# Computed values of static permittivity, mean nearest-neighbour distance and density for crystals that contain oxygen

For 12 crystals that contain oxygen, the static permittivity, mean nearest-neighbour distance and density were obtained from SOGGA calculations carried out with VASP, and the results are collected in the following table.

| crystal | structure | static relative permittivity | mean nearest-neighbour distance (Å) | density (g/cm³) |
|---|---|---|---|---|
| LaLuO3 | P-6m2 | 13.91 | 2.285 | 6.15 |
| LaScO3 | P-6m2 | 16.41 | 2.206 | 4.23 |
| LiNbO2 | P6_3/mmc | 14.18 | 2.103 | 5.87 |
| BaTiO3 | R-3 | 17.16 | 2.045 | 5.56 |
| Y3AlO6 | R3 | 16.30 | 2.027 | 5.22 |
| SrTiO3 | R-3 | 16.75 | 1.999 | 4.70 |
| YAlO3 | R-3c | 48.76 | 1.953 | 5.45 |
| Hf3SiO8 | Immm | 31.91 | 1.906 | 8.60 |
| YAl3O6 | R3 | 13.77 | 1.904 | 4.62 |
| MgTiO3 | R-3 | 18.63 | 1.899 | 3.93 |
| Al2O3 | R-3c | 10.13 | 1.860 | 3.97 |
| ZrHfSiGeO8 | I-4m2 | 13.44 | 1.760 | 6.18 |

Knowing the mean nearest-neighbour distance of a crystal in the table gives little indication of its static permittivity. A similar mean nearest-neighbour distance does not imply a similar static permittivity: Hf3SiO8 and YAl3O6 have mean nearest-neighbour distances of 1.906 Å and 1.904 Å but static permittivities of 31.91 and 13.77. The 3 crystals that contain yttrium have a mean static permittivity of 26.28, compared with 16.95 for the others.